For 6 crystals of space group P2 that contain chlorine, the volume per atom and density were calculated with MACE-MPA-0+D3(BJ) in MACE 0.3.16. The values are given below. Values of mean atomic mass follow directly from the chemical formula.

| crystal | volume per atom (Å³) | mean atomic mass (u) | density (g/cm³) |
|---|---|---|---|
| ZrHfBr4Cl4 | 30.11 | 73.11 | 4.032 |
| ZrBr2Cl2 | 30.36 | 64.39 | 3.522 |
| NbBiCl8 | 28.84 | 58.55 | 3.372 |
| ZrHfCl8 | 28.09 | 55.33 | 3.271 |
| NbSbCl8 | 29.17 | 49.83 | 2.836 |
| ZrTiCl8 | 27.09 | 42.27 | 2.591 |

As a rule, the volume per atom rises with the mean atomic mass in this table. An exception is ZrHfBr4Cl4: its mean atomic mass is higher than that of ZrBr2Cl2 (73.11 u against 64.39 u), yet its volume per atom is smaller (30.11 Å³ against 30.36 Å³). The largest volume per atom in the table is found for ZrBr2Cl2 (30.36 Å³), the smallest for ZrTiCl8 (27.09 Å³).